### Mean nearest-neighbour distance and surface energy of films with (110) faces

Here we look at 12 films with (110) faces. For each of them the table gives the mean nearest-neighbour distance and surface energy, calculated with AM05 in SIESTA.

```
crystal      crystal structure    film  mean nearest-neighbour distance (Å)  surface energy (J/m²)
NaBr(110)            rock salt  12.6 Å                                2.925                    0.3
YSc2N3(110)             I4/mmm   9.3 Å                                2.209                    1.1
Li2ClF(110)             P4/mmm   7.1 Å                                2.156                    0.0
GaAs(110)          zinc blende  22.0 Å                                2.464                    0.7
NaBi(110)               P4/mmm  14.4 Å                                3.295                    0.4
Li3Ag(110)               Fm-3m   6.8 Å                                2.688                    0.7
BaO(110)             rock salt   9.8 Å                                2.604                    1.0
MgF2(110)               rutile   9.8 Å                                1.978                    0.7
FeNi(110)               P4/mmm   7.0 Å                                2.426                    3.0
ZrNF(110)         half-Heusler   5.5 Å                                2.175                    1.2
ZnCl2(110)               I-42d   8.3 Å                                2.233                    0.3
AlRu(110)            CsCl type   8.4 Å                                2.563                    2.6
```

The mean nearest-neighbour distance and the surface energy seem to vary independently of each other in this table.